**Calculated values of density of states near the Fermi level, net spin moment per atom and formation energy for crystals that contain iron**

Using Quantum ESPRESSO with WC, I obtained the density of states near the Fermi level, net spin moment per atom and formation energy of 6 crystals that contain iron, listed in the table below.

| crystal | structure | DOS within 0.2 eV of the Fermi level (states/eV per atom) | net moment per atom (μB) | formation energy (eV/atom) |
|---|---|---|---|---|
| TaFePb2O6 | P4/mmm | 0.28 | 0.401 | −1.801 |
| FeCoB2 | P2_1/m | 0.47 | 0.000 | −0.404 |
| AlFe2W | Heusler | 0.81 | 0.220 | −0.224 |
| FeNi2 | CdI2 type | 0.86 | 1.268 | −0.019 |
| AlFe2Mo | Heusler | 0.94 | 0.197 | −0.194 |
| CrAlFe2 | Heusler | 1.06 | 0.241 | −0.178 |

The formation energy and the density of states near the Fermi level mostly rise together in this table: a higher formation energy usually goes with a higher density of states near the Fermi level. This does not hold for FeNi2 and AlFe2Mo. Although the formation energy of FeNi2 is higher (−0.019 eV/atom compared with −0.194 eV/atom), its density of states near the Fermi level of 0.86 states/eV per atom is lower than the 0.94 states/eV per atom of AlFe2Mo. I obtain the highest formation energy for FeNi2, with −0.019 eV/atom, and the lowest for TaFePb2O6, with −1.801 eV/atom.